I calculated the transverse speed of sound and volume per atom of 12 crystals of space group I2_12_12_1 with r2SCAN in VASP 6.6.1, and the table below lists the results. Keep in mind that calculations of this kind do not establish that the crystals can be made. Some exist only on paper.

| crystal | transverse speed of sound (km/s) | volume per atom (Å³) |
|---|---|---|
| InAgTeSe | 1.5 | 31.0 |
| CdSiSbAs | 2.4 | 27.1 |
| MgGeSbAs | 2.4 | 27.9 |
| AlGaBiAs | 2.4 | 27.0 |
| AlGaSbAs | 2.9 | 25.8 |
| CdSiAsP | 2.9 | 22.5 |
| MgGeAsP | 3.0 | 23.3 |
| SiSn | 3.0 | 26.8 |
| MgSiAsP | 3.4 | 22.0 |
| AlGaAsP | 3.6 | 21.5 |
| SiGe | 4.0 | 21.3 |
| SiC | 6.8 | 11.0 |

Where the volume per atom is larger, the transverse speed of sound tends to be lower, with some exceptions. SiSn does not fit this: its volume per atom is larger than that of CdSiAsP (26.8 Å³ against 22.5 Å³), yet its transverse speed of sound is higher (3.0 km/s against 2.9 km/s). InAgTeSe has the largest volume per atom in the table, 31.0 Å³, and SiC the smallest, 11.0 Å³.